### Crystals that contain molybdenum: calculated phonon-limited resistivity at 300 K and mean nearest-neighbour distance

Calculations with PBEsol in the unnamed plane-wave code provided the phonon-limited resistivity at 300 K and mean nearest-neighbour distance of 12 crystals that contain molybdenum, which are listed in the table below.

```
crystal,resistivity from phonons at 300 K (μΩ cm),mean nearest-neighbour distance (Å)
TiMoC (I4_1md),74,2.03
Zr3MoN4 (P-6m2),114,2.22
Mo2SiC (Pmm2),29,2.27
Mo2AsN (P-6m2),28,2.28
MoP2 (C2/m),45,2.38
Al2Ru3Mo3 (R32),54,2.49
AlRh2Mo (P4/mmm),9,2.60
Mo3Sn (Pm-3n),17,2.61
NbMoSi4 (C2/m),17,2.62
WMo (Cmmm),5,2.72
TaMo5 (P4/mmm),5,2.72
NbMo2 (I4/mmm),5,2.73
```

For most pairs of crystals, the one with the higher phonon-limited resistivity at 300 K has the smaller mean nearest-neighbour distance. One counterexample is Al2Ru3Mo3, whose phonon-limited resistivity at 300 K of 54 μΩ cm is higher than that of Mo2SiC (29 μΩ cm). Its mean nearest-neighbour distance of 2.49 Å is nevertheless larger than the 2.27 Å found for Mo2SiC.